# Density of states near the Fermi level, defect formation energy, maximum shift of a host atom and outward shift of the neighbours of lead vacancies

Using the unnamed code with r2SCAN, we obtained the density of states near the Fermi level, defect formation energy, maximum shift of a host atom and outward shift of the neighbours of 6 lead vacancies, listed in the table below.

| crystal | crystal structure | defect | DOS within 0.4 eV of the Fermi level (states/eV per atom) | defect formation energy (eV) | max. shift of a host atom (Å) | mean outward shift of neighbours (Å) |
|---|---|---|---|---|---|---|
| Ca3La3Pb2 | R-3m | Pb vacancy (site 2 of 2), cell of 31 atoms | 0.85 | 3.583 | 0.1 | 0.1 |
| CaRuPb2O6 | R-3 | Pb vacancy, cell of 29 atoms | 0.26 | 3.746 | 0.2 | 0.2 |
| SiGe2Pb | Pmn2_1 | Pb vacancy, cell of 31 atoms | 0.24 | 1.860 | 0.7 | −0.4 |
| GePb3C2 | P3m1 | Pb vacancy (next to 1 C), cell of 23 atoms | 0.28 | −0.061 | 0.8 | −0.1 |
| GePb2 | I-4m2 | Pb vacancy (next to 4 Ge), cell of 29 atoms | 0.37 | 1.611 | 0.9 | −0.9 |
| Si2Pb3C | I-4m2 | Pb vacancy (next to 4 Si), cell of 29 atoms | 0.23 | 0.201 | 1.2 | −1.1 |

No crystal in the table exceeds the maximum shift of a host atom of the Pb vacancy in Si2Pb3C, and none falls below that of the Pb vacancy in Ca3La3Pb2. The maximum shift of a host atom and the outward shift of the neighbours tend to move in opposite directions. Where the maximum shift of a host atom is larger, the outward shift of the neighbours is mostly smaller. The Pb vacancy in CaRuPb2O6 and the Pb vacancy in Ca3La3Pb2 go against this tendency. The Pb vacancy in CaRuPb2O6 has the larger maximum shift of a host atom (0.2 Å against 0.1 Å), yet its outward shift of the neighbours, 0.2 Å, is larger than that of the Pb vacancy in Ca3La3Pb2, 0.1 Å.

Defect energies are given for neutral defects, with atoms exchanged with the pure elements.